## Computed shear modulus, elastic constant C33, mean nearest-neighbour distance and elastic constant C12 for crystals that contain titanium

All values of shear modulus, elastic constant C33, mean nearest-neighbour distance and elastic constant C12 in the table refer to 13 crystals that contain titanium and were computed with LAMMPS 22 Jul 2025 at the rigid-ion Morse level.

<table>
<tr><th>crystal</th><th>structure</th><th>shear modulus (GPa)</th><th>C33 (GPa)</th><th>mean nearest-neighbour distance (Å)</th><th>C12 (GPa)</th></tr>
<tr><td>TiNi2SnO6</td><td>R3</td><td>77.5</td><td>260</td><td>1.971</td><td>128</td></tr>
<tr><td>Ba2Zr2Ti3O12</td><td>R-3</td><td>55.7</td><td>184</td><td>2.015</td><td>123</td></tr>
<tr><td>Ba2TiO4</td><td>I4/mmm</td><td>44.9</td><td>182</td><td>2.195</td><td>75</td></tr>
<tr><td>TiSiO4</td><td>R-3m</td><td>35.1</td><td>199</td><td>1.675</td><td>75</td></tr>
<tr><td>Ba2CaTi3O9</td><td>P4/mmm</td><td>89.4</td><td>237</td><td>2.122</td><td>135</td></tr>
<tr><td>ZrTiCoNiO6</td><td>R3</td><td>68.3</td><td>228</td><td>1.986</td><td>126</td></tr>
<tr><td>MgTiZnSnO6</td><td>R3</td><td>68.5</td><td>239</td><td>1.971</td><td>121</td></tr>
<tr><td>Ba3Zr2TiO9</td><td>P4/mmm</td><td>102.4</td><td>329</td><td>2.210</td><td>91</td></tr>
<tr><td>TiCoNiSnO6</td><td>R3</td><td>71.6</td><td>244</td><td>1.974</td><td>122</td></tr>
<tr><td>Ca3ZrTi2O9</td><td>P4/mmm</td><td>103.8</td><td>349</td><td>2.101</td><td>89</td></tr>
<tr><td>Ca3TiCoO6</td><td>R-3c</td><td>56.5</td><td>274</td><td>2.067</td><td>93</td></tr>
<tr><td>Ba3TiSn2O9</td><td>P4/mmm</td><td>92.0</td><td>259</td><td>2.191</td><td>105</td></tr>
<tr><td>Sc4ZrTi2O12</td><td>R-3</td><td>110.1</td><td>293</td><td>2.001</td><td>160</td></tr>
</table>

The shear modulus and the elastic constant C33 tend to increase together, so that crystals whose shear modulus is higher mostly show a higher elastic constant C33. For Ba2CaTi3O9 and Ca3TiCoO6 the tendency does not hold. With 89.4 GPa, the shear modulus of Ba2CaTi3O9 is higher than the 56.5 GPa of Ca3TiCoO6, yet its elastic constant C33, 237 GPa, is lower than 274 GPa.